We calculated the shear modulus and transverse speed of sound of 18 crystals of three elements with MACE-MPA-0, using MACE 0.3.16. The values are collected below.

```
crystal            shear modulus (GPa)  transverse speed of sound (km/s)
CuAg2Bi (P3m1)                     7.4                             0.872
Al8InPb3 (P-3m1)                   5.8                             0.993
La4InTe3 (I4/mmm)                 23.0                             1.903
GaInSb2 (R3m)                     21.0                             1.972
Zn3TeO2 (Cmc2_1)                  27.2                             2.123
In3CoCu (P3m1)                    38.0                             2.136
Nb2PtRu (P4/mmm)                  63.7                             2.295
AlInAs2 (Amm2)                    32.2                             2.372
ZrCdO3 (R-3)                      38.6                             2.534
BaCd3O4 (Pm-3m)                   48.3                             2.617
Si2GeSn (P-4m2)                   29.9                             2.675
TaAlN2 (P3m1)                     70.0                             2.904
SrMgS2 (R-3m)                     32.7                             3.176
CdCoO2 (P4/mmm)                   70.9                             3.191
FeCoNi2 (P4/mmm)                  98.0                             3.377
VWC2 (Pmm2)                      187.5                             4.143
Al3P2N (Pm)                       47.1                             4.251
ScAlO3 (R-3)                      96.6                             4.995
```

Across the table the shear modulus ranges from 5.8 GPa for Al8InPb3 to 187.5 GPa for VWC2. There is a general tendency for the shear modulus to be higher in crystals where the transverse speed of sound is higher. The tendency does not hold for SrMgS2 and Nb2PtRu. With a transverse speed of sound of 3.176 km/s against 2.295 km/s, SrMgS2 still has a shear modulus of 32.7 GPa, which is lower than the 63.7 GPa of Nb2PtRu.